### Calculated lattice parameter a, Drude plasma energy, maximum zone-centre phonon frequency without LO shift and product of resistivity and mean free path of crystals of the Cu3Au type

All entries in the table come from r2SCAN calculations in the unnamed code and give the lattice parameter a, Drude plasma energy, maximum zone-centre phonon frequency without LO shift and product of resistivity and mean free path of 8 crystals of the Cu3Au type.

```
crystal   a (Å)  Drude plasma energy (eV)  max. phonon at Γ, no LO shift (cm⁻¹)  resistivity × mean free path (×10⁻¹⁶ Ω m²)
Ta3Ag    4.1370                       5.6                                   193                                        7.12
Ag3Au    4.1057                       8.5                                   160                                        9.79
YPt3     4.0958                       5.0                                   196                                       10.96
NbW3     4.0645                       7.4                                   229                                        4.97
Pt3Sn    4.0252                       2.4                                   171                                       31.58
ScPt3    3.9780                       4.9                                   227                                       10.26
Ni3Ge    3.5326                       1.9                                   297                                       23.80
Ni3Si    3.4644                       2.0                                   338                                       22.62
```

A higher maximum zone-centre phonon frequency without LO shift mostly goes with a smaller lattice parameter a, though not in every case. The trend does not hold for YPt3 and Pt3Sn, among others: YPt3 has the higher maximum zone-centre phonon frequency without LO shift of the two (196 cm⁻¹ against 171 cm⁻¹) but a larger lattice parameter a (4.0958 Å against 4.0252 Å).